Computed distance to the site's neighbours and change in volume per atom for point defects in crystals that contain lead

We worked through 8 point defects in crystals that contain lead in the unnamed code, computing the distance to the site's neighbours and change in volume per atom of each with r2SCAN, and the results went into the table below.

```
crystal,crystal structure,defect,mean distance to neighbours (Å),change in volume (%)
CuPb2TeO6,I4/m,"P-doped, cell of 50 atoms",2.317,4.6
SnPb4Te2S3,Fmm2,"Sb-doped, cell of 30 atoms",3.132,2.5
Sn3Pb3Se5S,P3m1,"In-doped, cell of 48 atoms",3.065,-0.9
PbSe2,I4/mcm,6.25% V,2.792,-1.5
Li7Pb2,Cmmm,"Cd-doped, cell of 36 atoms",3.073,-0.3
SiSn2Pb,P2_1/m,"Sb-doped, cell of 32 atoms",2.836,0.2
KNaLi6Pb2O8,P1,"Ag-doped, cell of 36 atoms",2.283,2.8
Ti3PbO7,P2_1/m,"In-doped, cell of 44 atoms",2.159,-1.0
```

- For change in volume per atom, the range ran from -1.5 % for PbSe2 with 6.25% V up to 4.6 % for P-doped CuPb2TeO6.
- Put side by side, change in volume per atom and distance to the site's neighbours showed no clear relation for these crystals.
- We grouped together the 3 crystals that contain oxygen. Their change in volume per atom averaged 2.1 %, while the other crystals averaged 0.0 %.